## Calculated lattice parameter a and formation energy of crystals of space group I-4m2 that contain selenium

We calculated the lattice parameter a and formation energy of 9 crystals of space group I-4m2 that contain selenium with PBE+D3(BJ), using CP2K, and collected the results in the table below. The mean atomic mass is not a calculated result. It follows directly from the formula.

```
crystal,mean atomic mass (u),a (Å),formation energy (eV/atom)
Zn3SeS2,56.5,3.8804,-0.82
Hg5TeSe2S2,135.3,4.3972,-0.19
LaAlSe3,80.6,4.1316,-1.25
Cd2PbSe3,111.5,4.4655,-0.43
In2CdSe4,94.0,5.6846,-0.37
Zn5TeSe2S2,67.7,4.0114,-0.71
ZnCd2Se3,87.9,4.2178,-0.58
Cd3SeS2,80.1,4.2172,-0.68
Mg3SeS2,36.0,4.0875,-1.34
```

Looking at the lattice parameter a, In2CdSe4 comes out on top with 5.6846 Å, and Zn3SeS2 comes last with 3.8804 Å. Crystals with a higher mean atomic mass tend to have a larger lattice parameter a as well, though not in every case.

The trend does not hold for Hg5TeSe2S2 and In2CdSe4. The mean atomic mass is 135.3 u for Hg5TeSe2S2 and 94.0 u for In2CdSe4, while the lattice parameter a is 4.3972 Å for Hg5TeSe2S2, which is smaller than the 5.6846 Å of In2CdSe4. If we take only the 4 crystals that contain cadmium, the mean lattice parameter a is 4.6463 Å. For the rest it is 4.1016 Å.